This table covers 11 crystals that contain strontium. For each crystal it gives the density, band gap and mean nearest-neighbour distance. The values come from calculations with PBE in the unnamed code.

| crystal | structure | density (g/cm³) | band gap (eV) | mean nearest-neighbour distance (Å) |
|---|---|---|---|---|
| SrZrO3 | Cmcm | 5.3 | 3.5 | 2.21 |
| Sr2CuO3 | Immm | 5.3 | 0.0 | 2.15 |
| SrPtSb3 | I4mm | 7.7 | 0.0 | 2.85 |
| Sr2CaCl6 | I4/mmm | 2.6 | 4.1 | 2.81 |
| SrPd2As2 | P4/mmm | 7.2 | 0.0 | 2.74 |
| SrRu2PbO6 | Pmma | 7.9 | 0.0 | 2.11 |
| Ba3SrNb2O9 | P-3m1 | 5.7 | 3.0 | 2.18 |
| Sr4TaAlO8 | C2/m | 5.8 | 3.1 | 2.12 |
| SrNb3O6 | R3m | 6.3 | 0.0 | 2.13 |
| SrSnO3 | Cmcm | 6.2 | 2.2 | 2.19 |
| SrCaHf2O6 | I-42m | 7.1 | 4.2 | 2.18 |

Sort the crystals by band gap. The mean nearest-neighbour distance then follows no clear trend.

The results here use PBE. It usually overestimates volumes slightly, which makes densities slightly too low.